**Computed substitution energy, change in volume per atom and distance to the site's neighbours for point defects in crystals that contain cadmium**

For each of 9 point defects in crystals that contain cadmium, the table shows the substitution energy, change in volume per atom and distance to the site's neighbours. These are calculated values (r2SCAN+D3(BJ)-ATM, the unnamed code).

```
crystal      crystal structure                      defect  substitution energy (eV)  change in volume (%)  mean distance to neighbours (Å)
In4CdP4S                   R3m  Al-doped, cell of 40 atoms                    −0.626                 −1.19                            2.401
CdTe                  wurtzite  Hg-doped, cell of 36 atoms                     0.751                  0.04                            2.835
CdSiAs2                  I-42d  Au-doped, cell of 40 atoms                     1.142                 −0.63                            2.544
Zn3Cd2Te2S3                R3m  Sb-doped, cell of 40 atoms                     1.523                 −0.26                            2.617
CdS                   wurtzite  Sn-doped, cell of 48 atoms                     1.606                  1.21                            2.748
CdSe                 rock salt  Cu-doped, cell of 32 atoms                     1.669                 −0.83                            2.703
Cd3SeS2                     Cm  As-doped, cell of 36 atoms                     2.356                 −0.19                            2.585
CdCN2                     R-3m  Ge-doped, cell of 64 atoms                     3.193                  1.52                            1.671
Zn5Cd2Se2S5                R3m  Sb-doped, cell of 42 atoms                     3.349                  1.63                            2.667
```

The highest substitution energy belongs to Sb-doped Zn5Cd2Se2S5 (3.349 eV), the lowest substitution energy to Al-doped In4CdP4S (−0.626 eV). There is a clear tendency here. Where the substitution energy is higher, the change in volume per atom is usually larger too. Cu-doped CdSe and Hg-doped CdTe run the other way. The substitution energy of Cu-doped CdSe, at 1.669 eV, is higher than the 0.751 eV of Hg-doped CdTe, yet the change in volume per atom of Cu-doped CdSe is smaller, at −0.83 % against 0.04 %. The 3 crystals that contain selenium have a mean substitution energy of 2.458 eV, the rest one of 1.265 eV. Defect energies refer to neutral defects, with atoms exchanged with the pure elements.